**Crystals of space group C2/m and their band gaps**

We calculated the band gaps of 13 crystals of space group C2/m. The method was r2SCAN. The calculations ran in VASP 6.6.1. The structures used here come from an earlier relaxation with LDA. The mean atomic mass comes from the formula alone. No calculation was needed for it.

```
crystal     band gap (eV)  mean atomic mass (u)
TaMo5N6              0.00                    62
Li2HfO3              4.66                    40
ZrTi3O8              2.42                    30
VCd2AsO7             3.08                    42
RbLuCd6              0.00                   117
Al8CoNi3             0.00                    38
Al8Co3               0.00                    36
KYAl8                0.00                    34
Ta2O5                2.56                    63
MgZnO2               2.59                    30
Li3Hg2SbO6           1.11                    53
BaHfH6               0.42                    40
Zr2Hf4C3N3           0.00                    81
```

The mean atomic mass of TaMo5N6 is 62 u, close to the 63 u of Ta2O5. Yet the band gap of TaMo5N6 is 0.00 eV, while that of Ta2O5 is 2.56 eV. Sort the crystals by mean atomic mass. The band gap then follows no clear trend. The mean band gap is 2.74 eV for the 6 crystals that contain oxygen. It is 0.06 eV for the others.